We calculated the density of states near the Fermi level and work function of 15 films with (010) faces with PBEsol, running VASP 6.6.1, and the values are set out in the table below. Before these calculations, the structures had been relaxed with a different method, PBE.

```
crystal,crystal structure,film,DOS within 0.2 eV of the Fermi level (states/eV per atom),work function (eV)
ZrHfH4(010),C2/m,5.3 Å,0.33,2.807
GaAlSb2(010),Cm,8.2 Å,0.33,4.471
CoNiSiGe(010),Pmc2_1,17.7 Å,0.38,4.395
HfTa2V2C5(010),Imm2,8.8 Å,0.43,3.906
TiAl2(010),Cmmm,18.2 Å,0.47,4.316
ZrTiSi4(010),P2_1/m,5.4 Å,0.53,4.367
TiSi2(010),Fddd,8.3 Å,0.54,4.569
ScNb2VB4(010),Amm2,8.3 Å,0.71,3.841
GaCoCuAs(010),Pmn2_1,5.8 Å,0.77,4.517
CoPdAs(010),Pnma,5.5 Å,0.78,4.739
WMo(010),Cmmm,9.0 Å,0.80,4.840
NbW(010),Cmme,9.2 Å,0.93,4.698
CoWP(010),Pnma,7.5 Å,1.00,4.917
WMo3Si8(010),Immm,3.9 Å,1.16,4.509
Ta3Nb(010),Cmmm,9.4 Å,1.37,4.824
```

The values of the work function spanned the range between ZrHfH4(010), with 2.807 eV, and CoWP(010), with 4.917 eV. Where the density of states near the Fermi level was higher, the work function was mostly larger too. An exception was found in ScNb2VB4(010) and GaAlSb2(010). Although the density of states near the Fermi level was higher for ScNb2VB4(010) (0.71 states/eV per atom) than for GaAlSb2(010) (0.33 states/eV per atom), the work function of ScNb2VB4(010) was smaller: 3.841 eV against 4.471 eV. Splitting the table into the 4 crystals that contain tungsten and the rest gave mean values of the work function of 4.741 eV and 4.250 eV, respectively.